The mean nearest-neighbour distance, surface energy and work function shown for these 14 films with (111) faces come from LDA calculations run in VASP.

| crystal | crystal structure | film | mean nearest-neighbour distance (Å) | surface energy (J/m²) | work function (eV) |
|---|---|---|---|---|---|
| Ru(111) | fcc | 13.0 Å | 2.60 | 2.92 | 5.385 |
| Mg3Cd(111) | Cu3Au type | 7.5 Å | 3.06 | 0.66 | 4.049 |
| W(111) | bcc | 4.6 Å | 2.45 | 3.94 | 4.280 |
| Sn(111) | fcc | 8.2 Å | 3.15 | 0.48 | 3.935 |
| LuIn3(111) | Cu3Au type | 7.7 Å | 3.10 | 0.93 | 4.244 |
| PtSn2(111) | fluorite | 7.6 Å | 2.75 | 0.71 | 4.479 |
| AuSn2(111) | fluorite | 7.7 Å | 2.82 | 0.51 | 4.204 |
| Au(111) | fcc | 7.0 Å | 2.87 | 1.16 | 5.636 |
| CoSi2(111) | fluorite | 6.1 Å | 2.26 | 1.74 | 5.276 |
| Ni(111) | fcc | 7.9 Å | 2.40 | 2.51 | 5.519 |
| FeNi3(111) | Cu3Au type | 4.0 Å | 2.36 | 2.53 | 5.417 |
| YSn3(111) | Cu3Au type | 8.0 Å | 3.16 | 0.56 | 4.157 |
| LuMg3(111) | Cu3Au type | 13.0 Å | 3.15 | 0.98 | 3.713 |
| NiSi2(111) | fluorite | 15.5 Å | 2.30 | 1.28 | 4.755 |

At 3.16 Å, the mean nearest-neighbour distance of YSn3(111) is the largest in the table. That of CoSi2(111), at 2.26 Å, is the smallest. The mean nearest-neighbour distance mostly falls as the surface energy rises across the table. One exception is LuMg3(111). It has a higher surface energy than AuSn2(111), 0.98 J/m² against 0.51 J/m², but a larger mean nearest-neighbour distance, 3.15 Å against 2.82 Å.